Results for crystals of three elements: mean nearest-neighbour distance and bulk modulus

This memo covers 7 crystals of three elements. For each one the table gives mean nearest-neighbour distance and bulk modulus, as calculated with PBEsol in the unnamed plane-wave code.

```
crystal      structure  mean nearest-neighbour distance (Å)  bulk modulus (GPa)
Hf2GaC        P6_3/mmc                                 2.42               149.9
MnFe2Ge        Heusler                                 2.43               243.7
Zn2NiPt           Pmmm                                 2.55               185.6
Ga3Sb2As          P3m1                                 2.56                55.8
Cd2TeSe             P2                                 2.69                37.2
ScPdSb    half-Heusler                                 2.72               111.4
SrCa4La3         Im-3m                                 3.70                22.5
```

Sorting by mean nearest-neighbour distance mostly sorts by bulk modulus in reverse: crystals with a larger mean nearest-neighbour distance generally show a lower bulk modulus. The trend breaks for MnFe2Ge and Hf2GaC. With 2.43 Å against 2.42 Å, the mean nearest-neighbour distance of MnFe2Ge is larger, while its bulk modulus of 243.7 GPa is higher than the 149.9 GPa of Hf2GaC.

The largest mean nearest-neighbour distance in the table belongs to SrCa4La3, at 3.70 Å, and the smallest to Hf2GaC, at 2.42 Å. Close mean nearest-neighbour distance values do not guarantee close bulk modulus values. Zn2NiPt and Ga3Sb2As sit at 2.55 Å and 2.56 Å for mean nearest-neighbour distance, but at 185.6 GPa and 55.8 GPa for bulk modulus.